**Results for crystals of three elements: elastic constant C13, volume per atom and bulk modulus**

Calculated values of elastic constant C13, volume per atom and bulk modulus are given for 8 crystals of three elements. All calculations were carried out in MACE 0.3.16 at the MACE-MPA-0 level.

| crystal | C13 (GPa) | volume per atom (Å³) | bulk modulus (GPa) |
|---|---|---|---|
| TaMoC2 (P-6m2) | 261 | 11.0 | 361 |
| Al5CoNi4 (P4/m) | 149 | 11.9 | 174 |
| TiTa2Co9 (R3m) | 134 | 12.1 | 220 |
| InNiCu (I4mm) | 106 | 14.5 | 117 |
| MnCuAg2 (P4/mmm) | 95 | 16.0 | 97 |
| YScAs2 (P4/mmm) | 31 | 23.0 | 79 |
| Cd6Sb3As (R-3m) | 31 | 30.7 | 34 |
| BaHfS2 (R3m) | 41 | 30.8 | 50 |

The largest volume per atom in the table is found for BaHfS2 (30.8 Å³), the smallest for TaMoC2 (11.0 Å³). Crystals with a higher bulk modulus tend to have a smaller volume per atom. One deviation is found for TiTa2Co9 and Al5CoNi4. The bulk modulus is 220 GPa for TiTa2Co9 and 174 GPa for Al5CoNi4, while the volume per atom is 12.1 Å³ and 11.9 Å³, so the volume per atom of TiTa2Co9 is larger despite its higher bulk modulus.